We calculated the distance to the site's neighbours, substitution energy and change in volume per atom of 12 chromium-doped crystals that contain silicon with PET-OMat-S, using UPET, and collect the results in the table below.

```
crystal    crystal structure                      defect  mean distance to neighbours (Å)  substitution energy (eV)  change in volume (%)
Si2SnN4                   Pm  Cr-doped, cell of 28 atoms                             1.82                       2.8                   1.7
Si                   diamond  Cr-doped, cell of 54 atoms                             2.40                       2.6                   0.4
CoSi2               fluorite  Cr-doped, cell of 24 atoms                             2.46                       1.9                   2.0
ScVSi2S2                P4mm  Cr-doped, cell of 24 atoms                             2.58                       1.2                   0.1
V2CoNiSi2              P-4m2  Cr-doped, cell of 24 atoms                             2.57                       0.9                  −0.2
TiVSi4                P2_1/m  Cr-doped, cell of 24 atoms                             2.59                       0.8                  −0.8
Mo5Si3              P6_3/mcm  Cr-doped, cell of 32 atoms                             2.92                       0.5                  −0.4
Ti3V2Si3            P6_3/mcm  Cr-doped, cell of 32 atoms                             2.51                       0.4                  −0.7
Fe6Si                   R-3m  Cr-doped, cell of 28 atoms                             2.44                       0.3                   0.2
WSiGe                   I4mm  Cr-doped, cell of 27 atoms                             2.65                       0.2                  −1.0
W2MoSi6                 Fmmm  Cr-doped, cell of 27 atoms                             2.58                       0.1                  −1.2
WSiC2                    R3m  Cr-doped, cell of 28 atoms                             1.98                      −0.2                  −1.1
```

The change in volume per atom ranges from −1.2 % for Cr-doped W2MoSi6 to 2.0 % for Cr-doped CoSi2. The substitution energy and the change in volume per atom are positively correlated: where the substitution energy is higher, the change in volume per atom is usually larger too.

For Cr-doped TiVSi4 and Cr-doped Fe6Si the trend is reversed: Cr-doped TiVSi4 has the higher substitution energy of the two (0.8 eV against 0.3 eV), while its change in volume per atom is smaller (−0.8 % against 0.2 %). The mean change in volume per atom is −1.1 % among the 3 crystals that contain tungsten and 0.3 % among the remaining ones. The defects are neutral, and their energies refer to atoms exchanged with the pure elements.